**Worked example: volume per atom and density of crystals of space group F-43m**

For this exercise, 9 crystals of space group F-43m were calculated with PBEsol in GPAW, and the table gives their volume per atom and density.

\begin{tabular}{lrr}
\hline
crystal & volume per atom (Å³) & density (g/cm³) \\
\hline
CuAgPtSn & 16.00 & 12.6 \\
LiAlPtSn & 16.06 & 9.0 \\
VAlRe2 & 14.01 & 13.3 \\
HfNi4Sn & 13.20 & 11.2 \\
Cu6BiPS8 & 18.47 & 4.9 \\
LiIn2Ag & 19.61 & 7.3 \\
CaFePbBiO6 & 13.20 & 7.6 \\
BaMgCdTeO6 & 12.54 & 6.6 \\
InNiCuSn & 17.01 & 8.7 \\
\hline
\end{tabular}

Of the crystals in the table, VAlRe2 has the highest density, 13.3 g/cm³, and Cu6BiPS8 the lowest, 4.9 g/cm³. In this table, the volume per atom and the density show no clear relation.

The density of a crystal equals its mean atomic mass over its volume per atom. Taking the mass in u and the volume in Å³, we multiply by 1.6605 to obtain g/cm³. Of the crystals in the table, 4 contain tin. Their mean density is 10.4 g/cm³, compared with 7.9 g/cm³ for all the others.